Maximum zone-centre phonon frequency without LO shift and volume per atom of crystals of three elements

Here we compare maximum zone-centre phonon frequency without LO shift and volume per atom for 12 crystals of three elements. The values come from calculations with PET-OMat-S, run in UPET 0.3.1.

| crystal | structure | max. phonon at Γ, no LO shift (cm⁻¹) | volume per atom (Å³) |
|---|---|---|---|
| YSn2Pb | P4/mmm | 131.5 | 27.328 |
| Au3Sn2Sb4 | P-3m1 | 125.8 | 26.727 |
| Sn2SeS | R-3m | 169.6 | 26.364 |
| GaIn2P3 | P3m1 | 344.8 | 24.579 |
| La2PN | P4/mmm | 261.7 | 23.556 |
| TiTaAl2 | P4/mmm | 304.9 | 16.518 |
| Ti4Ni7Ge6 | Im-3m | 279.1 | 13.509 |
| Nb4GeC3 | P6_3/mmc | 638.1 | 12.989 |
| MnCoF4 | Cmmm | 470.1 | 12.945 |
| Zr3VB4 | Pm | 751.7 | 12.487 |
| Co10NiRh5 | Pm | 267.4 | 11.995 |
| GaFe2N | P2_1 | 626.4 | 11.031 |

YSn2Pb has the largest volume per atom in the table, at 27.328 Å³. GaFe2N has the smallest volume per atom, at 11.031 Å³. Look at maximum zone-centre phonon frequency without LO shift and volume per atom side by side. A higher maximum zone-centre phonon frequency without LO shift usually comes with a smaller volume per atom.

Take GaIn2P3 and Co10NiRh5. GaIn2P3 has the higher maximum zone-centre phonon frequency without LO shift, 344.8 cm⁻¹ against 267.4 cm⁻¹. But its volume per atom is larger, 24.579 Å³ against 11.995 Å³. A mean volume per atom of 26.806 Å³ holds for the 3 crystals that contain tin. The remaining crystals average 15.512 Å³.